# Table of minimum direct gap and density for crystals of space group R3m

We consider 10 crystals of space group R3m. Their minimum direct gap and density were calculated with SIESTA at the PBEsol level and are listed below.

```
crystal      minimum direct gap (eV)  density (g/cm³)
Ca2ClF3                        5.978             2.87
B5As4P                         2.520             4.75
Al5As4P                        2.007             3.40
LiAlO2                         1.957             2.71
YSc2Al2N5                      1.231             4.70
MgCdO2                         0.706             4.93
Cd5Te4Se                       0.435             5.77
Ga2In2AsP3                     0.195             4.70
Al2GaIn2As5                    0.186             4.76
Zn3CdO4                        0.157             6.05
```

The minimum direct gap and the density tend to move in opposite directions: where the minimum direct gap is larger, the density is usually lower. An exception is B5As4P. Its minimum direct gap of 2.520 eV exceeds the 1.957 eV of LiAlO2, but its density, 4.75 g/cm³, is higher than that of LiAlO2, 2.71 g/cm³.